**A computational survey of minimum optical phonon frequency, maximum zone-centre phonon frequency without LO shift, density and mean nearest-neighbour distance in crystals of four elements**

For 13 crystals of four elements, the table lists the minimum optical phonon frequency, maximum zone-centre phonon frequency without LO shift, density and mean nearest-neighbour distance as computed with PET-OMAD-S. I ran all calculations in UPET.

\begin{tabular}{lrrrr}
\hline
crystal & min. optical phonon at Γ (cm⁻¹) & max. phonon at Γ, no LO shift (cm⁻¹) & density (g/cm³) & mean nearest-neighbour distance (Å) \\
\hline
CdSnSbCl (Pmmn) & -41 & 144.88 & 6.21 & 3.01 \\
SrAl2InSb (P3m1) & 34 & 276.31 & 4.58 & 2.82 \\
Ge4SnTe2Se3 (R3m) & 39 & 188.76 & 6.11 & 2.78 \\
MgCuPdSn (F-43m) & 89 & 245.02 & 8.11 & 2.75 \\
Zr2AlRh4As (R-3m) & -26 & 331.04 & 9.31 & 2.63 \\
Hg6TeSe2S3 (Cm) & 12 & 260.83 & 7.87 & 2.59 \\
BaCaPd4P4 (I4/mmm) & 71 & 353.98 & 6.86 & 2.56 \\
CaTi2SnS6 (P4/mmm) & -154 & 411.04 & 3.62 & 2.53 \\
Hf2Be2AlSb (P-6m2) & 123 & 608.75 & 8.99 & 2.48 \\
GaCu2BTe4 (I-4) & 57 & 495.56 & 6.20 & 2.40 \\
Zr2Nb2MoN5 (R3m) & 84 & 571.74 & 8.18 & 2.20 \\
Al2InCuO4 (P-6m2) & 55 & 767.01 & 5.64 & 1.94 \\
ReW2TeO12 (Pmmm) & -211 & 939.36 & 6.43 & 1.88 \\
\hline
\end{tabular}

I observe a tendency for the maximum zone-centre phonon frequency without LO shift to decrease as the mean nearest-neighbour distance increases, with some exceptions. An exception: SrAl2InSb has a larger mean nearest-neighbour distance than MgCuPdSn (2.82 Å against 2.75 Å), yet its maximum zone-centre phonon frequency without LO shift of 276.31 cm⁻¹ is higher than the 245.02 cm⁻¹ of MgCuPdSn. The mean nearest-neighbour distance ranges from 1.88 Å for ReW2TeO12 to 3.01 Å for CdSnSbCl. I report imaginary phonon frequencies in this table as negative numbers. Any such value means that the structure is not stable in the given form.